For 6 point defects in crystals that contain tellurium, the table reports substitution energy and maximum atomic spin moment. All entries come from HSE06 calculations run in VASP 6.6.1.

```
crystal   crystal structure                      defect  substitution energy (eV)  max. spin moment of an atom (μB)
PbTe              rock salt  Ni-doped, cell of 32 atoms                      1.07                             1.475
SrRuTeO6               P312   F-doped, cell of 27 atoms                     -0.37                             1.471
Sc6TeO12                R-3  Pb-doped, cell of 38 atoms                      8.57                             0.334
MgTe               wurtzite  Mo-doped, cell of 48 atoms                      3.90                             3.131
Ga2Te5                 I4/m  Pb-doped, cell of 56 atoms                      1.16                             0.151
GeTe                    R3m  Nb-doped, cell of 54 atoms                      0.25                             1.920
```

Mo-doped MgTe has the largest maximum atomic spin moment in the table, at 3.131 μB, and Pb-doped Ga2Te5 the smallest, at 0.151 μB. Between maximum atomic spin moment and substitution energy, the table shows no evident link.